Calculations with PBE in SIESTA 5.4.2 gave elastic constant C11, maximum zone-centre phonon frequency without LO shift and Debye temperature for 16 crystals of space group R3m. The table collects the results.

```
crystal    C11 (GPa)  max. phonon at Γ, no LO shift (cm⁻¹)  elastic Debye temperature (K)
VNiF          173.95                                457.57                            304
CuAgBr2        38.71                                157.14                            110
HgZnTe2        62.13                                168.56                            162
NaLiBrCl       42.33                                308.18                            272
CdHgS2         80.19                                280.81                            187
GaAuSe2        80.10                                225.76                            135
Al2AsP        138.52                                413.24                            448
Zn4CdSe4S      88.69                                318.34                            234
HgCdSe2        66.78                                176.42                            155
InAlSb2        79.12                                303.69                            231
ZnGeN2        265.87                                739.28                            510
ZnCuSe2        81.56                                202.52                            210
MgGeN2        231.52                                779.76                            570
ZnSiSb2        71.85                                344.84                            210
ZnCuO2        200.02                                481.15                            316
Li2Ag          54.95                                353.67                            217
```

- A higher Debye temperature mostly goes with a higher maximum zone-centre phonon frequency without LO shift. This is a tendency, not a strict rule.
- Compare NaLiBrCl with Li2Ag. The Debye temperature of NaLiBrCl is higher: 272 K against 217 K. The maximum zone-centre phonon frequency without LO shift of NaLiBrCl is lower: 308.18 cm⁻¹ against 353.67 cm⁻¹.
- Crystals that contain mercury number 3. Their Debye temperature averages 168 K. The rest average 290 K.
- At 570 K, MgGeN2 has the highest Debye temperature in the table. At the other end stands CuAgBr2, with 110 K.